## Crystals that contain aluminium: band gaps

The table lists band gaps for 10 crystals that contain aluminium, calculated with r2SCAN in VASP. The geometries were taken from an earlier relaxation with PBE. The mean atomic mass is fixed by the chemical formula rather than computed.

| crystal | band gap (eV) | mean atomic mass (u) |
|---|---|---|
| TiTaAlCo (Pmmm) | 0.000 | 78.68 |
| Al2In2Sb2PN (P3m1) | 0.000 | 71.51 |
| AlCu2Ag (R-3m) | 0.000 | 65.49 |
| Nb2AlCoS2 (Pm) | 0.000 | 55.97 |
| AlGa4P5 (Cm) | 1.935 | 46.07 |
| AlInO3 (Imma) | 2.258 | 37.96 |
| AlGaO3 (R3m) | 3.470 | 28.94 |
| ScAl2GaN4 (Pm) | 3.347 | 28.08 |
| YAlSi2O7 (C2) | 5.474 | 25.82 |
| Al4B3P7 (Cm) | 1.113 | 25.51 |

For YAlSi2O7 and Al4B3P7 the mean atomic mass is almost the same, 25.82 u and 25.51 u, but the band gaps differ clearly, at 5.474 eV and 1.113 eV. Crystals with a higher mean atomic mass mostly have a smaller band gap.

The tendency does not hold for AlGaO3 and Al4B3P7. The mean atomic mass of AlGaO3 is higher, at 28.94 u against 25.51 u, but its band gap is larger: 3.470 eV against 1.113 eV. Of the crystals in the table, 3 contain oxygen. Their mean band gap is 3.734 eV, and that of the others is 0.914 eV.